Films with (001) faces: ionisation energy, minimum direct gap and electron affinity

Calculations with PBEsol in GPAW 26.7.0 gave the ionisation energy, minimum direct gap and electron affinity of the 8 films with (001) faces listed here.

| crystal | crystal structure | film | ionisation energy (eV) | minimum direct gap (eV) | electron affinity (eV) |
|---|---|---|---|---|---|
| Sn(001) | diamond | 9.8 Å, H-capped | 4.8 | 0.619 | 4.17 |
| Ti3O5(001) | Cmcm | 5.0 Å | 4.7 | 0.846 | 3.96 |
| ZnSb2O6(001) | P4_2/mnm | 9.3 Å | 7.4 | 0.924 | 6.49 |
| Ge(001) | diamond | 10.1 Å, H-capped | 4.7 | 1.099 | 3.60 |
| BaTiAg2Se4(001) | I222 | 4.2 Å | 5.6 | 1.608 | 4.05 |
| Sr2TiO4(001) | I4/mmm | 6.3 Å | 4.1 | 2.047 | 2.13 |
| Rb2CaH4(001) | I4/mmm | 14.6 Å | 4.0 | 3.022 | 1.01 |
| NaClO4(001) | Cmcm | 3.6 Å | 7.4 | 5.976 | 1.81 |

The calculated minimum direct gap was largest for NaClO4(001) (5.976 eV) and smallest for Sn(001) (0.619 eV). Minimum direct gap and electron affinity tended to move in opposite directions: where the minimum direct gap was larger, the electron affinity was mostly smaller. ZnSb2O6(001) was an exception when compared with Sn(001). Its minimum direct gap was larger, 0.924 eV against 0.619 eV, and yet its electron affinity was larger, 6.49 eV against 4.17 eV.